Change in volume per atom, distance to the site's neighbours, gap between filled and empty levels and maximum atomic spin moment for a set of phosphorus-doped crystals that contain oxygen

Each row of the table below is one of 7 phosphorus-doped crystals that contain oxygen. The columns give the change in volume per atom, distance to the site's neighbours, gap between filled and empty levels and maximum atomic spin moment, which we calculated with PBEsol in the unnamed plane-wave code.

```
crystal    crystal structure                     defect  change in volume (%)  mean distance to neighbours (Å)  gap between filled and empty levels (eV)  max. spin moment of an atom (μB)
ZrTi3O8                   P2  P-doped, cell of 24 atoms                 5.156                             2.20                                     0.000                              0.17
WPbO4                 I4_1/a  P-doped, cell of 24 atoms                 4.565                             2.29                                     0.211                              0.28
LuScSi2O7                 C2  P-doped, cell of 33 atoms                 3.253                             2.17                                     0.862                              0.30
TiZnO3                   R3c  P-doped, cell of 40 atoms                 4.124                             2.34                                     0.428                              0.34
Li2O            antifluorite  P-doped, cell of 48 atoms                 6.246                             2.27                                     0.000                              0.38
CaTa4O11              P6_322  P-doped, cell of 32 atoms                 1.591                             2.51                                     0.752                              0.49
Sr2Hf3O8                C2/m  P-doped, cell of 26 atoms                 2.763                             2.60                                     0.241                              0.49
```

When we sorted the crystals by change in volume per atom, the gap between filled and empty levels mostly went the other way: where the change in volume per atom was larger, the gap between filled and empty levels was usually smaller. Not all crystals followed this. Compared with P-doped CaTa4O11, P-doped LuScSi2O7 had a larger change in volume per atom, 3.253 % against 1.591 %, and still a larger gap between filled and empty levels, 0.862 eV against 0.752 eV.